Debye temperature, elastic constant C33, bulk modulus and Poisson's ratio of crystals that contain oxygen

The table below lists the Debye temperature, elastic constant C33, bulk modulus and Poisson's ratio of 12 crystals that contain oxygen. All values were calculated with LDA in Quantum ESPRESSO.

```
crystal  structure  elastic Debye temperature (K)  C33 (GPa)  bulk modulus (GPa)  Poisson's ratio
ZrSiO4    I4_1/amd                          715.8     491.82              236.01            0.304
ScAlO3         R3c                          794.1     262.83              200.83            0.272
BaZrO3      I4/mcm                          502.5     345.34              169.71            0.281
ScInO3    P6_3/mmc                          491.8     273.71              180.24            0.340
ScInO3         R3c                          520.1     237.73              183.18            0.323
GaInO3         R3c                          509.9     253.24              191.99            0.312
InCuO2    P6_3/mmc                          344.8     382.37              144.02            0.376
BaGaO2F     P4/mmm                          512.0     225.91              152.13            0.256
GaBiO3         R3c                          367.5     200.07              141.04            0.318
SiO2        rutile                         1190.5     746.15              313.27            0.215
BaO2        I4/mmm                          360.2     187.78               90.96            0.292
GaInO3    P6_3/mmc                          510.3     302.77              203.79            0.325
```

The elastic constant C33 ranges from 187.78 GPa for BaO2 to 746.15 GPa for SiO2. The elastic constant C33 and the bulk modulus tend to increase together. The tendency does not hold for InCuO2 and GaInO3 (R3c): InCuO2 has the higher elastic constant C33, 382.37 GPa against 253.24 GPa, but a lower bulk modulus, 144.02 GPa against 191.99 GPa.